Calculated distance to the site's neighbours and change in volume per atom for point defects in crystals that contain selenium

For 11 point defects in crystals that contain selenium we now have distance to the site's neighbours and change in volume per atom, calculated at the MACE-MPA-0+D3(BJ) level in MACE. They are all in the table.

| crystal | crystal structure | defect | mean distance to neighbours (Å) | change in volume (%) |
|---|---|---|---|---|
| Ga2Tl2TeSe3 | P3m1 | Zn-doped, cell of 32 atoms | 2.49 | -0.49 |
| WSe2 | P6_3/mmc | V-doped, cell of 24 atoms | 2.50 | 0.35 |
| InSe | P6_3/mmc | Zn-doped, cell of 32 atoms | 2.55 | -0.46 |
| Ga3Te2Se | C2/m | Ge-doped, cell of 36 atoms | 2.55 | 0.15 |
| Mo4Se7S | P3m1 | 25% Nb | 2.58 | 0.80 |
| GaIn3Se3S | P3m1 | 8.33% Sn, −2% biaxial strain in the (0001) plane | 2.59 | 0.21 |
| GaIn2Se3 | P1 | Sn-doped, cell of 36 atoms | 2.65 | 0.35 |
| W2SeS3 | P3m1 | Bi-doped, cell of 24 atoms | 2.67 | 4.57 |
| Cd3SeS2 | P3m1 | 25% Cl | 2.76 | 0.39 |
| HfSe2 | CdI2 type | 12.5% Br, −0.75% biaxial strain in the (0001) plane | 2.78 | 2.65 |
| WMoSe4 | P-3m1 | Bi-doped, cell of 36 atoms | 2.82 | 0.82 |

The distance to the site's neighbours runs from 2.49 Å for Zn-doped Ga2Tl2TeSe3 up to 2.82 Å for Bi-doped WMoSe4. Roughly speaking, change in volume per atom follows distance to the site's neighbours: a larger distance to the site's neighbours mostly goes with a larger change in volume per atom. Not every pair follows it. For Sn-doped GaIn2Se3 the distance to the site's neighbours is 2.65 Å and for Mo4Se7S with 25% Nb it is 2.58 Å, but the change in volume per atom of Sn-doped GaIn2Se3 (0.35 %) is smaller than that of Mo4Se7S with 25% Nb (0.80 %). Same story for Bi-doped WMoSe4 versus Bi-doped W2SeS3. The distance to the site's neighbours of Bi-doped WMoSe4 is larger, 2.82 Å compared with 2.67 Å, but its change in volume per atom is smaller, at 0.82 % against 4.57 % for Bi-doped W2SeS3.